Below are 10 crystals that contain nitrogen, each with its density, maximum zone-centre phonon frequency without LO shift and volume per atom as calculated with MACE-MPA-0 in MACE.

| crystal | structure | density (g/cm³) | max. phonon at Γ, no LO shift (cm⁻¹) | volume per atom (Å³) |
|---|---|---|---|---|
| CeNO4 | Cmcm | 3.49 | 1249 | 17.28 |
| YZrNO2 | Pmma | 5.27 | 866 | 14.25 |
| Zr3Si3N8 | Imm2 | 4.62 | 755 | 12.07 |
| AlGa4InN6 | Cm | 5.75 | 689 | 12.14 |
| Sc2Ga3InN6 | Cm | 5.98 | 614 | 11.53 |
| W2MoN3 | Immm | 13.20 | 587 | 10.61 |
| Nb4VCr2N7 | C2/m | 7.27 | 513 | 10.19 |
| YSc2InN4 | I-4m2 | 5.71 | 491 | 12.71 |
| Ta3W3N4 | P4mm | 16.33 | 444 | 11.70 |
| Na3N | ReO3 type | 1.28 | 373 | 26.90 |

The density ranges from 1.28 g/cm³ for Na3N to 16.33 g/cm³ for Ta3W3N4. A larger volume per atom tends to go with a lower density in this table. YSc2InN4 departs from this tendency: its volume per atom is larger than that of Zr3Si3N8 (12.71 Å³ against 12.07 Å³), yet its density is higher (5.71 g/cm³ against 4.62 g/cm³). Density equals the mean atomic mass over the volume per atom. For YSc2InN4 the mean atomic mass is 44 u, for Zr3Si3N8 it is 34 u, and this gap is large enough that YSc2InN4 ends up denser despite its larger volume per atom. The comparison of Ta3W3N4 with Nb4VCr2N7 gives another counterexample. Although Ta3W3N4 has the larger volume per atom of the two (11.70 Å³ against 10.19 Å³), its density is higher than that of Nb4VCr2N7, at 16.33 g/cm³ against 7.27 g/cm³. Ta3W3N4 has the larger volume per atom, yet it is denser than Nb4VCr2N7. Its atoms are heavier on average, 115 u against 45 u, and since density is the mean atomic mass divided by the volume per atom, this accounts for the difference. Sc2Ga3InN6 and Ta3W3N4 have nearly the same volume per atom (11.53 Å³ and 11.70 Å³) but clearly different values of the density (5.98 g/cm³ and 16.33 g/cm³).